Density, volume per atom and formation energy across crystals of space group P-3m1 that contain tellurium

The table lists the density, volume per atom and formation energy of 7 crystals of space group P-3m1 that contain tellurium, calculated with rev-vdW-DF2 in VASP 6.6.1. The mean atomic mass column reflects the formula of each crystal, not a computed value.

| crystal | density (g/cm³) | mean atomic mass (u) | volume per atom (Å³) | formation energy (eV/atom) |
|---|---|---|---|---|
| Mo2SnTe6 | 7.3 | 119.58 | 27.1 | −0.01 |
| Mg2In2Te2O3 | 5.8 | 64.61 | 18.5 | −1.40 |
| TiWTe3S | 7.3 | 107.76 | 24.3 | −0.52 |
| Pb3Te2Se | 8.1 | 159.30 | 32.7 | −0.45 |
| GeTeSe | 6.2 | 93.07 | 24.9 | −0.02 |
| Sc4CdTe7 | 5.6 | 98.79 | 29.4 | −1.03 |
| TiReTe4 | 7.8 | 124.08 | 26.4 | −0.21 |

In general, where the volume per atom is larger, the mean atomic mass is higher too. Compare Sc4CdTe7 and TiReTe4. The volume per atom of Sc4CdTe7 is larger, 29.4 Å³ against 26.4 Å³, yet its mean atomic mass of 98.79 u is lower than the 124.08 u of TiReTe4.